The table lists the net spin moment per atom, Fermi velocity and degree of spin polarisation near the Fermi level of 11 crystals that contain cobalt, calculated with r2SCAN in VASP. A relaxation with PBE provides the crystal structures used here.

```
crystal    structure  net moment per atom (μB)  mean Fermi velocity (×10⁵ m/s)  degree of spin polarisation (%)
TiAl2Co         P3m1                       0.2                             2.1                               12
AlInCoCu        P4mm                       0.2                             7.2                               14
CoMo3         P4/mmm                       0.6                             4.6                               18
CoIrRu          Imm2                       0.5                             4.1                               22
TaCoW           P3m1                       0.5                             2.9                               32
AlCo3     Cu3Au type                       1.1                             3.2                               39
Co2NiPt         Cmmm                       1.2                             4.0                               63
Co3Rh     Cu3Au type                       1.7                             4.1                               63
MgFeCo2      Heusler                       1.3                             2.7                               67
FeCoPd2        I-4m2                       1.4                             3.1                               68
CoPt       CsCl type                       1.2                             4.6                               77
```

Sorting by the net spin moment per atom leaves the Fermi velocity without any clear pattern. AlInCoCu has the highest Fermi velocity in the table, 7.2 ×10⁵ m/s, and TiAl2Co the lowest, 2.1 ×10⁵ m/s.